**A table of minimum direct gap, mean nearest-neighbour distance and electron affinity for films with (110) faces**

Each row of the table below is one of 8 films with (110) faces. The columns give the minimum direct gap, mean nearest-neighbour distance and electron affinity, which we calculated with PBEsol in GPAW.

| crystal | crystal structure | film | minimum direct gap (eV) | mean nearest-neighbour distance (Å) | electron affinity (eV) |
|---|---|---|---|---|---|
| ZnS(110) | zinc blende | 11.4 Å | 2.348 | 2.28 | 3.70 |
| CdTe(110) | zinc blende | 11.5 Å | 1.308 | 2.77 | 3.93 |
| Al5P3N2(110) | – | 10 Å, N at the surface | 0.347 | 2.11 | 4.52 |
| GaAgTe2(110) | I-42d | 6.7 Å | 0.968 | 2.61 | 4.48 |
| BaS(110) | rock salt | 13.7 Å | 1.888 | 3.06 | 2.10 |
| CsF(110) | rock salt | 4.3 Å | 4.513 | 2.72 | 0.82 |
| BaSrTe2(110) | – | 10 Å, Sr at the surface | 1.846 | 3.27 | 2.78 |
| LaSO(110) | Cmce | 13.4 Å | 1.758 | 2.23 | 1.79 |

The electron affinity and the minimum direct gap tended to move in opposite directions. Crystals whose electron affinity was larger mostly had a minimum direct gap that was smaller. The trend did not hold for every pair. ZnS(110) had the larger electron affinity (3.70 eV against 1.79 eV), yet its minimum direct gap (2.348 eV) was larger than that of LaSO(110) (1.758 eV). Of all the crystals, Al5P3N2(110) had the largest electron affinity (4.52 eV), while CsF(110) had the smallest (0.82 eV).